The table lists 9 crystals of the NiAs type that contain sulfur together with their formation energy and lattice parameter c, calculated with PBEsol in VASP 6.6.1.

\begin{tabular}{lrr}
\hline
crystal & formation energy (eV/atom) & c (Å) \\
\hline
BaS & -2.05 & 7.683 \\
PbS & -0.49 & 7.273 \\
InS & -0.41 & 7.001 \\
NbS & -1.11 & 6.600 \\
HgS & 0.03 & 6.592 \\
CdS & -0.49 & 6.374 \\
MgS & -1.46 & 6.125 \\
ZnS & -0.52 & 5.819 \\
MnS & -0.62 & 5.688 \\
\hline
\end{tabular}

Of all crystals listed, HgS has the highest formation energy (0.03 eV/atom) and BaS the lowest (-2.05 eV/atom). Within this table, the formation energy and the lattice parameter c show no clear relation. In the series ZnS -0.52 eV/atom, CdS -0.49 eV/atom, HgS 0.03 eV/atom, a single element is replaced by the next one down its group, and the formation energy rises at each step.